For 11 crystals of space group Immm that contain nitrogen, the density of states near the Fermi level, mean nearest-neighbour distance and density were calculated at the r2SCAN level in VASP 6.6.1. The results are tabulated below. The mean atomic mass listed was obtained from the formula of each crystal.

| crystal | DOS within 0.2 eV of the Fermi level (states/eV per atom) | mean nearest-neighbour distance (Å) | mean atomic mass (u) | density (g/cm³) |
|---|---|---|---|---|
| Hf3BN2 | 0.2 | 2.298 | 95.7 | 12.965 |
| ZrW2N3 | 0.4 | 2.164 | 83.5 | 12.778 |
| ZrHf4N5 | 0.3 | 2.244 | 87.5 | 12.530 |
| TaNb2N3 | 0.4 | 2.174 | 68.1 | 10.516 |
| Zr2HfN3 | 0.3 | 2.258 | 67.2 | 9.390 |
| Hf2Ti3N5 | 0.4 | 2.151 | 57.1 | 9.103 |
| Zr4HfN5 | 0.3 | 2.272 | 61.3 | 8.521 |
| ZrMo2N3 | 0.5 | 2.149 | 54.2 | 8.221 |
| HfV4N5 | 0.6 | 2.047 | 45.2 | 8.004 |
| Zr2Ti2NbN5 | 0.4 | 2.186 | 44.1 | 6.751 |
| ZrTi2N3 | 0.4 | 2.136 | 38.2 | 6.059 |

The largest mean nearest-neighbour distance in the table belonged to Hf3BN2, at 2.298 Å, and the smallest to HfV4N5, at 2.047 Å. As a rule, where the mean nearest-neighbour distance was larger, the density of states near the Fermi level was lower. ZrMo2N3 and ZrTi2N3 went against this trend. ZrMo2N3 had the larger mean nearest-neighbour distance of the two (2.149 Å against 2.136 Å), yet its density of states near the Fermi level was higher: 0.5 states/eV per atom against 0.4 states/eV per atom.